**Calculated density, mean nearest-neighbour distance and formation energy of crystals of space group P3m1**

Calculations with r2SCAN+rVV10, run in the unnamed plane-wave code, supplied the density, mean nearest-neighbour distance and formation energy of the 6 crystals of space group P3m1 collected in the table below. Unlike the other columns, the mean atomic mass needs no calculation of this kind, since it comes straight from the formula.

```
crystal    mean atomic mass (u)  density (g/cm³)  mean nearest-neighbour distance (Å)  formation energy (eV/atom)
Y2Bi2SbCl                 125.5              6.5                               3.0285                     -0.6974
Y2Bi2AsCl                 117.7              6.5                               2.9621                     -0.8396
Y2Bi2PCl                  110.4              6.3                               2.9253                     -0.8700
HfCdN2                     79.7              9.8                               2.1721                     -1.0211
AlGaSbN                    58.1              5.1                               2.1127                      0.0086
TaSi5C6                    32.8              5.0                               1.9057                     -0.2124
```

The density and the formation energy tend to pull in opposite directions: where the density is higher, the formation energy is usually lower. Y2Bi2SbCl and Y2Bi2PCl go against the tendency: Y2Bi2SbCl has the higher density of the two (6.5 g/cm³ against 6.3 g/cm³), while its formation energy is higher (-0.6974 eV/atom against -0.8700 eV/atom). Among the 3 entries that contain chlorine, the mean formation energy is -0.8023 eV/atom, while for the others it is -0.4083 eV/atom.